Calculated values of minimum optical phonon frequency and volume per atom are tabulated for 19 crystals that contain chlorine. The method is PBEsol and the unnamed program.

```
crystal,structure,min. optical phonon at Γ (cm⁻¹),volume per atom (Å³)
Cs2ScAgCl6,Fm-3m,42,27.49
Cs2AlAgCl6,Fm-3m,54,25.74
SrHgCl3,R3c,-180,30.19
BaCl2,P-62m,42,28.06
Na2ClF,R-3m,129,16.94
Ta2Cl,C2/m,-106,17.25
Cu2AuCl3,P-3m1,-68,16.98
AgCl,wurtzite,15,25.48
ScCu2N2Cl,P-6m2,48,12.56
MgZr2N3Cl,P4/mmm,65,13.53
CuAgCl2,R-3m,-43,17.74
NbGaCl6,R-3,37,26.16
AcCl3,P6_3/m,65,28.14
Sc2Cl3F3,P-6m2,-191,15.48
Na3CrCl6,P-31c,37,23.91
Cs5RbCl6,P-3m1,24,39.97
Ca4ClF7,Pm,70,15.20
GaCl2,Pnna,17,26.50
Na2Ag3Cl5,C2/m,41,20.83
```

Na2ClF has the highest minimum optical phonon frequency in the table (129 cm⁻¹) and Sc2Cl3F3 the lowest (-191 cm⁻¹). The minimum optical phonon frequency does not follow the volume per atom in any evident way in these data.

Na2ClF and Ta2Cl have nearly the same volume per atom (16.94 Å³ and 17.25 Å³) but clearly different minimum optical phonon frequencies (129 cm⁻¹ and -106 cm⁻¹). Crystals that contain sodium (3 of them) have an average minimum optical phonon frequency of 69 cm⁻¹, and the others one of -7 cm⁻¹. Any negative number among the tabulated phonon frequencies represents an imaginary frequency. Hence the structure is not stable in this arrangement.